For 11 crystals that contain sodium, the density of states near the Fermi level, band gap and volume per atom come from calculations with PBE in VASP 6.6.1. The table collects them. Calculated with PBE, band gaps tend to fall below measured values.

\begin{tabular}{lrrrr}
\hline
crystal & structure & DOS within 0.2 eV of the Fermi level (states/eV per atom) & band gap (eV) & volume per atom (Å³) \\
\hline
Na2VZnO4 & P-6m2 & 0.16 & 0.00 & 13.4 \\
Na2NbAuO4 & P-6m2 & 0.16 & 0.00 & 15.5 \\
Na2NiAs2 & Cmcm & 0.22 & 0.00 & 21.4 \\
NaCuSn & P6\_3/mmc & 0.37 & 0.00 & 20.4 \\
NaHg & Cmcm & 0.39 & 0.00 & 26.5 \\
NaInCuS3 & Imm2 & 0.42 & 0.00 & 20.3 \\
NaIn & C2/m & 0.45 & 0.00 & 28.0 \\
Na2MoBr3Cl3 & R3m & 0.60 & 0.00 & 30.7 \\
Na5NiSO2 & P4/mmm & 0.61 & 0.00 & 19.1 \\
BaNa9 & P-6m2 & 0.62 & 0.00 & 40.0 \\
NaLaBi & I4/mmm & 0.67 & 0.00 & 36.4 \\
\hline
\end{tabular}

Crystals with a higher density of states near the Fermi level mostly have a larger volume per atom as well. Na5NiSO2 and NaHg break the tendency. With 0.61 states/eV per atom, Na5NiSO2 has a higher density of states near the Fermi level than NaHg, which has 0.39 states/eV per atom. Yet the volume per atom of Na5NiSO2, 19.1 Å³, is smaller than that of NaHg, 26.5 Å³. Of the crystals in the table, 3 contain oxygen. They average 16.0 Å³ in volume per atom. The remaining crystals average 28.0 Å³.